# Calculated density, band gap, formation energy and minimum optical phonon frequency for crystals that contain fluorine

Calculated with WC in SIESTA, the density, band gap, formation energy and minimum optical phonon frequency of 11 crystals that contain fluorine are listed here.

```
crystal,structure,density (g/cm³),band gap (eV),formation energy (eV/atom),min. optical phonon at Γ (cm⁻¹)
Na2PO8F,P3,1.7,0.000,-0.74,-137.12
RbO3F,R3m,2.6,2.231,-0.49,-169.46
Na2YTe2F,Cmmm,4.1,0.812,-1.71,28.25
VTeF2,P4/mmm,4.7,0.000,-1.89,61.81
BaSrF4,P4/mmm,4.7,6.677,-4.06,109.11
NbTeF2,P4/mmm,4.8,0.000,-1.86,71.15
SrCdF4,P4/mmm,5.2,4.051,-3.15,112.62
SnPF,P-6m2,5.7,0.000,-0.63,-90.75
Ag5Cl4F,I4/mmm,5.8,0.341,-0.60,-37.97
CaPbF4,R-3m,5.9,4.590,-3.37,87.90
TaTeF2,P4/mmm,6.6,0.000,-1.75,59.62
```

Where the minimum optical phonon frequency is higher, the formation energy is mostly lower. Ag5Cl4F and Na2PO8F go against this tendency. The minimum optical phonon frequency of Ag5Cl4F is −37.97 cm⁻¹ and that of Na2PO8F is −137.12 cm⁻¹, but the formation energy of Ag5Cl4F, −0.60 eV/atom, is higher than that of Na2PO8F, −0.74 eV/atom. The minimum optical phonon frequency shows no steady trend along VTeF2 61.81 cm⁻¹, NbTeF2 71.15 cm⁻¹, TaTeF2 59.62 cm⁻¹, where a single element is replaced by the next one down its group. SrCdF4 has the highest minimum optical phonon frequency in the table, 112.62 cm⁻¹. The lowest belongs to RbO3F, with −169.46 cm⁻¹.

A negative frequency in the table stands for an imaginary mode, which means the structure is unstable as given.